The table below lists the basal-plane Drude plasma energy and Fermi velocity of 7 crystals that contain nickel, as calculated with r2SCAN in the unnamed code. The calculations use structures that had previously been relaxed with PBEsol. The column with the mean atomic mass requires no calculation, since it is determined by the formula alone.

\begin{tabular}{lrrrr}
\hline
crystal & structure & basal-plane Drude plasma energy (eV) & mean atomic mass (u) & mean Fermi velocity (×10⁵ m/s) \\
\hline
CoNiSi2 & P4/mmm & 5.50 & 43.4 & 4.143 \\
AlNiPt & I4mm & 5.78 & 93.6 & 5.484 \\
TiAlNiRh & P4mm & 3.68 & 59.1 & 3.313 \\
CoNiCuMo & I-4m2 & 5.08 & 69.3 & 3.029 \\
NiAs & NiAs type & 6.52 & 66.8 & 6.352 \\
NiAg3 & P-6m2 & 7.14 & 95.6 & 6.201 \\
TaNi2 & I4/mmm & 4.49 & 99.4 & 4.523 \\
\hline
\end{tabular}

Of the crystals listed, NiAg3 has the highest basal-plane Drude plasma energy, 7.14 eV, and TiAlNiRh the lowest, 3.68 eV. In general, a higher basal-plane Drude plasma energy goes together with a higher Fermi velocity. An exception is CoNiSi2. Its basal-plane Drude plasma energy of 5.50 eV exceeds the 4.49 eV of TaNi2, but its Fermi velocity, 4.143 ×10⁵ m/s, is lower than that of TaNi2, 4.523 ×10⁵ m/s.